## Debye temperature, minimum optical phonon frequency and elastic constant C33 of crystals of space group P-6m2

For 7 crystals of space group P-6m2, the Debye temperature, minimum optical phonon frequency and elastic constant C33 were calculated with PBE using VASP 6.6.1, and the results are collected in the table below. Unlike the other columns, the mean atomic mass was not calculated. It is fixed by the formula of each crystal.

```
crystal    mean atomic mass (u)  elastic Debye temperature (K)  min. optical phonon at Γ (cm⁻¹)  C33 (GPa)
TiNbAlC                   44.94                            636                               88        277
HfNbC2                    73.85                            550                              150        427
Zr3MoN4                   53.21                            504                               30        472
Ta2SeC                   113.22                            445                              134        472
ScAlBi2O6                 58.59                            356                               44        214
TaInO2                    81.94                            325                               38        194
NaLiHg                    76.84                            141                              −36         26
```

At the top of the range for Debye temperature is TiNbAlC, with 636 K. At the bottom is NaLiHg, with 141 K. As the elastic constant C33 becomes higher, the Debye temperature mostly becomes higher too, with some exceptions. Compare Ta2SeC with TiNbAlC: Ta2SeC has the higher elastic constant C33 (472 GPa against 277 GPa) but the lower Debye temperature (445 K against 636 K).

When reading the phonon frequencies, treat any negative value as an imaginary frequency. Such a frequency indicates that this form of the structure is not stable.